Band gap, density and volume per atom of crystals that contain magnesium

For this exercise I calculated the band gap, density and volume per atom of 13 crystals that contain magnesium with r2SCAN, running the unnamed code, and collected the results in the table below. Unlike the other columns, the mean atomic mass needs no calculation beyond the formula.

\begin{tabular}{lrrrrr}
\hline
crystal & structure & band gap (eV) & density (g/cm³) & volume per atom (Å³) & mean atomic mass (u) \\
\hline
Mg3H4O5 & P-3m1 & 4.6 & 2.6 & 8.3 & 13.1 \\
MgO & CsCl type & 3.5 & 3.7 & 9.0 & 20.2 \\
MgH2 & rutile & 4.4 & 1.4 & 10.0 & 8.8 \\
MgF2 & rutile & 8.1 & 3.2 & 10.9 & 20.8 \\
MgO & Cm & 4.1 & 3.0 & 11.0 & 20.2 \\
MgO & Ibam & 3.8 & 2.9 & 11.5 & 20.2 \\
Ca3MgF8 & Cmmm & 7.5 & 3.3 & 12.5 & 24.7 \\
Mg2SO & P4/mmm & 4.0 & 2.9 & 13.8 & 24.2 \\
RbMgSbO3 & R3m & 3.6 & 3.5 & 22.2 & 46.6 \\
RbMgSbO3 & Cm & 3.6 & 3.5 & 22.2 & 46.6 \\
Mg2Sn & antifluorite & 0.2 & 3.6 & 25.8 & 55.8 \\
BaMgSbF & P4/nmm & 1.6 & 4.8 & 26.1 & 75.6 \\
MgTe & zinc blende & 3.1 & 3.7 & 33.8 & 76.0 \\
\hline
\end{tabular}

On the whole, mean atomic mass rises with volume per atom in this table, though not in every case. Not every pair fits. The mean atomic mass of MgO (Ibam) is lower than that of MgF2 (20.2 u against 20.8 u), although the volume per atom of MgO (Ibam) is larger (11.5 Å³ against 10.9 Å³). No crystal in the table has a volume per atom above that of MgTe (33.8 Å³) or below that of Mg3H4O5 (8.3 Å³). I split the table into the 3 crystals that contain antimony and the remaining ones. Their mean volumes per atom are 23.5 Å³ and 14.7 Å³.

Calculations of this kind do not tell us whether all of these crystals can be made, and some of them exist only on paper.